**Shear modulus, elastic constant C13, mean nearest-neighbour distance and elastic constant C33 of crystals that contain niobium**

Each row is one of 16 crystals that contain niobium, and the columns give its shear modulus, elastic constant C13, mean nearest-neighbour distance and elastic constant C33 as calculated with PET-OMat-S using UPET 0.3.1.

```
crystal            shear modulus (GPa)  C13 (GPa)  mean nearest-neighbour distance (Å)  C33 (GPa)
ScNbSn4 (I422)                   31.68      25.39                                2.956        121
ZrTa2Nb2N5 (R3m)                 74.33     255.92                                2.213        318
HfTa2Nb2N5 (R-3m)                70.28     262.42                                2.211        305
Nb4C5 (I4/m)                    147.40     120.36                                2.184        555
TiNbRu2 (P4/mmm)                 81.19     173.70                                2.682        303
Ti3NbCu2 (P4/mmm)                22.91     102.59                                2.715        147
TiNbAl2Co4 (R-3m)               107.12     104.92                                2.535        331
NbRuN (P4/nmm)                  149.09     150.51                                2.115        434
Hf2TaNbC2N2 (R3m)               149.14     172.11                                2.242        433
Zr2Hf2NbN5 (R-3m)               131.20     183.58                                2.248        374
NbGaCu4O8 (I-4m2)                33.49      48.34                                1.901         38
TiNbN2 (P3m1)                    37.06     191.86                                1.973        330
NbSi2C3 (P3m1)                  103.64      92.37                                1.941        417
NbGa2Ru (I-4m2)                  30.50     133.29                                2.761        208
Nb2CrN3 (P-6m2)                 157.32     129.36                                2.176        690
Ta2NbSiC2 (I4mm)                 84.16     111.39                                2.280        276
```

Nb2CrN3 has the highest shear modulus, 157.32 GPa, and Ti3NbCu2 the lowest, 22.91 GPa. Compare the elastic constant C33 and shear modulus columns: a higher elastic constant C33 tends to go with a higher shear modulus.

Ta2NbSiC2 and TiNbN2 break the rule: TiNbN2 has a higher elastic constant C33 (330 GPa against 276 GPa) and still a lower shear modulus (37.06 GPa against 84.16 GPa). Take the 4 crystals that contain carbon. Their mean shear modulus is 121.08 GPa, against 77.18 GPa for the others. TiNbAl2Co4 and TiNbN2 have nearly the same elastic constant C33 (331 GPa and 330 GPa), but their shear modulus differs clearly: 107.12 GPa against 37.06 GPa.